Each of the 11 crystals of four elements below was calculated with SCAN in VASP 6.6.1, and the table gives the resulting bulk modulus and maximum zone-centre phonon frequency without LO shift.

```
crystal              bulk modulus (GPa)  max. phonon at Γ, no LO shift (cm⁻¹)
Al2GaAsP2 (I-4m2)                    87                                 450.2
Ba2ZrSnO6 (P4/mmm)                  167                                 707.6
ZrAl2PbO6 (P4/mmm)                  222                                 825.9
SrZrAl2O6 (P4/mmm)                  220                                 835.1
Al2BAsP2 (I-4m2)                    100                                 649.9
Ba2ZrPbO6 (P4/mmm)                  146                                 706.9
Al2InAsP2 (I-4m2)                    79                                 432.3
MgZrAl2O6 (P4/mmm)                  221                                 893.8
CaZrAl2O6 (P4/mmm)                  222                                 845.0
SnPb3Te3Se (P4/mmm)                  46                                 130.4
Ba2TiPbO6 (Fm-3m)                   157                                 752.6
```

Crystals with a higher bulk modulus mostly have a higher maximum zone-centre phonon frequency without LO shift as well, though not in every case. This does not hold for ZrAl2PbO6 against MgZrAl2O6. With 222 GPa its bulk modulus is higher than the 221 GPa of MgZrAl2O6, but its maximum zone-centre phonon frequency without LO shift is lower: 825.9 cm⁻¹ compared with 893.8 cm⁻¹. The mean bulk modulus is 194 GPa for the 7 crystals that contain oxygen and 78 GPa for those that do not.